This table collects calculated minimum direct gap and effective electron mass for 6 crystals of space group P3m1 that contain phosphorus, obtained with PBE in GPAW. Before these calculations, all structures had been relaxed with PBEsol.

```
crystal	minimum direct gap (eV)	electron mass (mₑ)
Ga2InAsP2	0.8	0.066
GaIn5P6	0.6	0.070
AlGa2As2P	1.0	0.094
AlBSbP	1.3	0.266
AlGaBP3	1.1	0.411
AlB2PN2	1.3	0.534
```

Where the effective electron mass is larger, the minimum direct gap is usually larger too. GaIn5P6 has a larger effective electron mass than Ga2InAsP2 (0.070 mₑ against 0.066 mₑ), yet its minimum direct gap is smaller: 0.6 eV against 0.8 eV. The effective electron mass ranges from 0.066 mₑ for Ga2InAsP2 to 0.534 mₑ for AlB2PN2.

Calculations like these do not tell whether every listed crystal can be made. Some have never been made and exist only on paper.